The table below lists the density, effective electron mass, minimum direct gap and mean nearest-neighbour distance of 15 crystals of space group C2/m, all of which were calculated with LDA in CP2K 2026.2.

```
crystal    density (g/cm³)  electron mass (mₑ)  minimum direct gap (eV)  mean nearest-neighbour distance (Å)
V2Zn2O7                4.5               1.290                    2.030                                 1.76
SnH4N2F2               4.0               0.388                    3.479                                 1.29
AlB2N3                 2.5               0.614                    3.157                                 1.49
Ga3Te2Se               5.4               0.206                    0.740                                 2.49
MgAs2O6                4.2               0.423                    2.722                                 1.73
MgP2O6                 3.1               0.475                    5.302                                 1.58
AlGaO3                 4.9               0.323                    3.658                                 1.79
NaBiO3                 6.3               0.341                    1.175                                 2.16
YAl2GaN4               5.6               0.428                    1.880                                 2.04
As2Se3                 5.8               0.188                    0.492                                 2.53
ScInO3                 5.6               0.419                    2.984                                 2.03
GaInCu2O4              6.5               0.450                    0.667                                 1.89
Bi4NClO4               9.1               0.279                    0.450                                 2.30
GaB2N3                 3.6               0.545                    2.511                                 1.49
MgSb2O6                5.4               0.241                    0.995                                 1.94
```

- As a rule, though not without exceptions, the crystals with a higher density are those with a smaller minimum direct gap.
- One pair that departs from this trend is AlGaO3 and GaB2N3. Although the density of AlGaO3 is higher (4.9 g/cm³ compared with 3.6 g/cm³), its minimum direct gap of 3.658 eV is larger than the 2.511 eV found for GaB2N3.
- The calculated minimum direct gap reaches its largest value for MgP2O6, namely 5.302 eV, and its smallest for Bi4NClO4, namely 0.450 eV.
- When one element is exchanged for the next one down its group, as in MgP2O6 5.302 eV, MgAs2O6 2.722 eV, MgSb2O6 0.995 eV, the minimum direct gap decreases at each step.